This table collects calculated band gaps for 13 crystals that contain selenium, obtained with PBE+D3 in VASP. All crystal structures had previously been relaxed using r2SCAN+D3(BJ). The mean atomic mass is given by the composition and needs no calculation.

| crystal | mean atomic mass (u) | band gap (eV) |
|---|---|---|
| LiH3Se3C (Pna2_1) | 32.4 | 2.0 |
| InSe (C2/m) | 96.9 | 1.0 |
| GaSe (R3m) | 74.3 | 0.9 |
| Sn3Se4S2 (R3) | 81.8 | 0.9 |
| SnSeS (Cm) | 76.6 | 0.8 |
| In3Se2S (Cm) | 89.1 | 0.6 |
| Ga2TeSe (P6_3mc) | 86.5 | 0.5 |
| Ga2TeSe (P3m1) | 86.5 | 0.4 |
| BiSbTe2Se (Cm) | 133.0 | 0.3 |
| GaInTeSe (P6_3mc) | 97.8 | 0.2 |
| BiSbTe2Se (P2_1/m) | 133.0 | 0.2 |
| BiSbTe2Se (C2/m) | 133.0 | 0.2 |
| GaTlTeSe (P6_3mc) | 120.2 | 0.0 |

The values of band gap span from 2.0 eV for LiH3Se3C down to 0.0 eV for GaTlTeSe. Crystals with a higher mean atomic mass tend to have a smaller band gap. The tendency does not hold for InSe and SnSeS. Although InSe has a higher mean atomic mass, 96.9 u against 76.6 u, its band gap of 1.0 eV is larger than the 0.8 eV of SnSeS.